The values below were calculated, not measured. They cover shear modulus, bulk modulus and elastic constant C44 for 12 elemental crystals and were obtained with revPBE in SIESTA.

```
crystal,shear modulus (GPa),bulk modulus (GPa),C44 (GPa)
Al (hcp),24,77.4,13.76
Ni (fcc),76,168.9,116.59
Ba (bcc),16,20.4,17.74
Sr (bcc),12,18.3,18.39
Pd (fcc),40,156.6,63.67
Au (fcc),22,126.7,36.59
Mg (hcp),20,36.1,21.22
C (P6_3/mmc),508,411.4,442.98
Ti (fcc),33,108.6,60.47
Pt (fcc),49,237.3,67.32
Si (P6_3/mmc),61,86.3,50.22
V (bcc),38,174.1,28.77
```

- Where the shear modulus was higher, the bulk modulus was mostly higher too.
- Si and V did not fit the tendency. Si had the higher shear modulus, 61 GPa against 38 GPa, and still the lower bulk modulus, 86.3 GPa against 174.1 GPa.
- Another exception was found for Ni and Pt. The shear modulus of Ni was higher (76 GPa against 49 GPa for Pt), but its bulk modulus of 168.9 GPa was lower than the 237.3 GPa of Pt.
- The highest bulk modulus was found for C, at 411.4 GPa. The lowest bulk modulus was that of Sr, at 18.3 GPa.